**Calculated degree of spin polarisation near the Fermi level, mean nearest-neighbour distance, formation energy and density for crystals that contain hafnium**

All values of degree of spin polarisation near the Fermi level, mean nearest-neighbour distance, formation energy and density in this table come from PBE+D3(BJ) calculations performed with GPAW 26.7.0 on 16 crystals that contain hafnium.

```
crystal     structure  degree of spin polarisation (%)  mean nearest-neighbour distance (Å)  formation energy (eV/atom)  density (g/cm³)
Hf2VS6           C2/m                            94.12                               2.4541                     -1.3945            5.546
HfVS4            P2/m                            87.08                               2.4164                     -1.2662            5.248
Hf2VSe2S4          Cm                            83.38                               2.4831                     -1.2821            6.188
Hf2VSe6          C2/m                            76.47                               2.5902                     -1.0696            7.228
HfVSe3S            Pm                            72.29                               2.4842                     -1.0288            6.610
HfVSe4           C2/m                            70.85                               2.5541                     -0.9512            6.962
HfVSe4           P2/m                            70.33                               2.5516                     -0.9567            7.033
HfVPtSe6         P3m1                            65.24                               2.5639                     -0.7500            7.754
HfVPtTe6         P3m1                            51.67                               2.7538                     -0.4755            8.478
Hf2VTe3Se3       P3m1                            48.26                               2.6761                     -0.8468            7.648
HfVSnTe6         P3m1                            42.93                               2.8390                     -0.3691            7.380
HfTaVSe6           R3                            42.33                               2.5613                     -0.9146            7.560
ZrHfVTe6         P3m1                            42.08                               2.8141                     -0.6548            7.526
HfTaVS6          P3m1                            38.55                               2.4574                     -1.2304            5.896
HfTiVTe6         P3m1                            35.40                               2.7679                     -0.5941            7.516
HfTaVTe6         P3m1                            33.16                               2.7802                     -0.4643            8.444
```

Among these crystals, Hf2VS6 has the highest degree of spin polarisation near the Fermi level, 94.12 %, and HfTaVTe6 the lowest degree of spin polarisation near the Fermi level, 33.16 %. Moving to entries with a higher degree of spin polarisation near the Fermi level, one usually finds that the formation energy is lower. Compared with HfTaVS6, HfVPtSe6 has a higher degree of spin polarisation near the Fermi level (65.24 % vs. 38.55 %) and still a higher formation energy (-0.7500 eV/atom vs. -1.2304 eV/atom), contrary to the trend. A mean degree of spin polarisation near the Fermi level of 42.25 % is found for the 6 entries that contain tellurium, while the remaining entries give 70.06 %. The crystals HfVSnTe6 and HfTaVSe6 have almost the same degree of spin polarisation near the Fermi level, 42.93 % and 42.33 %, but clearly different values of formation energy, -0.3691 eV/atom and -0.9146 eV/atom.